A table of longitudinal speed of sound and electronic permittivity for crystals of space group P-4m2 that contain nitrogen

Calculations with PBEsol, carried out in Quantum ESPRESSO, give the longitudinal speed of sound and electronic permittivity of the 15 crystals of space group P-4m2 that contain nitrogen listed below.

| crystal | longitudinal speed of sound (km/s) | electronic relative permittivity |
|---|---|---|
| YInN2 | 5.4 | 7.27 |
| YGaN2 | 5.8 | 7.20 |
| ScInN2 | 6.2 | 6.87 |
| YScN2 | 6.5 | 6.85 |
| YAlN2 | 6.8 | 6.45 |
| ScGaN2 | 7.0 | 6.58 |
| ScGa5N6 | 7.1 | 6.22 |
| Al2Ga3InN6 | 7.5 | 5.92 |
| ScAlGa2N4 | 7.6 | 5.97 |
| ScAl2Ga3N6 | 7.8 | 5.73 |
| GaAlN2 | 8.5 | 5.21 |
| ScAlN2 | 8.6 | 5.93 |
| GaAl3N4 | 9.4 | 4.91 |
| ScAl5N6 | 9.6 | 5.12 |
| AlBN2 | 12.2 | 4.81 |

With 7.27, YInN2 shows the highest electronic permittivity of the set, whereas AlBN2, at 4.81, shows the lowest electronic permittivity. A tendency can be seen for the electronic permittivity to be lower in crystals whose longitudinal speed of sound is higher. An exception to the tendency is found in ScAlN2 and ScAl2Ga3N6, where the longitudinal speed of sound is higher for ScAlN2 (8.6 km/s versus 7.8 km/s) while the electronic permittivity of ScAlN2 is higher (5.93 versus 5.73).

Whether all of these crystals can actually be made is not shown by calculations of this kind, and some of them exist only on paper.